We calculated the lattice parameter a, density of states near the Fermi level and density of 9 crystals of space group P3m1 that contain selenium with rev-vdW-DF2, running the calculations in Quantum ESPRESSO 7.5. The table gathers the results. The mean atomic mass in the table is not a result of the calculations. It follows directly from the chemical formula.

<table>
<tr><th>crystal</th><th>a (Å)</th><th>DOS within 0.2 eV of the Fermi level (states/eV per atom)</th><th>mean atomic mass (u)</th><th>density (g/cm³)</th></tr>
<tr><td>TiNbTe2Se2</td><td>3.58</td><td>0.70</td><td>92.32</td><td>6.157</td></tr>
<tr><td>TiTaTe2Se2</td><td>3.58</td><td>0.67</td><td>106.99</td><td>7.128</td></tr>
<tr><td>TaMoTeSe3</td><td>3.43</td><td>0.58</td><td>106.90</td><td>7.879</td></tr>
<tr><td>Ti2PtTe4Se2</td><td>3.81</td><td>0.51</td><td>106.57</td><td>6.997</td></tr>
<tr><td>TaPtTe2Se2</td><td>3.75</td><td>0.50</td><td>131.53</td><td>8.739</td></tr>
<tr><td>Al2CuGeSe5</td><td>3.71</td><td>0.39</td><td>65.00</td><td>5.264</td></tr>
<tr><td>TiWTe2Se2</td><td>3.50</td><td>0.37</td><td>107.47</td><td>7.490</td></tr>
<tr><td>TiWSeS3</td><td>3.32</td><td>0.28</td><td>67.81</td><td>5.922</td></tr>
<tr><td>ZrWSnSe6</td><td>3.67</td><td>0.24</td><td>96.40</td><td>6.685</td></tr>
</table>

For lattice parameter a, the table runs from 3.32 Å for TiWSeS3 up to 3.81 Å for Ti2PtTe4Se2. For mean atomic mass and lattice parameter a, this table shows no clear relation. The 3 crystals that contain tungsten have a mean lattice parameter a of 3.50 Å. For the others the mean is 3.64 Å.